Here you will find calculated values of the maximum atomic spin moments for 9 crystals that contain phosphorus. The calculations were done with PBEsol in GPAW. The mean atomic mass in the table is not a result of the calculations. It follows directly from the chemical formula.

```
crystal     structure  mean atomic mass (u)  max. spin moment of an atom (μB)
SrFe2P4O14        P-1                 26.06                               4.0
Mn2CuAgP2        Pmm2                 57.21                               2.8
MnFeCo2P2      Pmn2_1                 48.43                               2.5
Mn2P            P-62m                 46.95                               2.5
Mn2FeP6C6       P-31m                 28.24                               2.0
FeCo2WP2       Pmn2_1                 69.92                               1.7
CaMn2P2         P-3m1                 42.38                               1.7
BaMoP2O8         C2/m                 35.27                               1.6
Li4Mn4As3P       Amm2                 41.94                               1.6
```

The mean atomic mass does not follow the maximum atomic spin moment in any clear way here.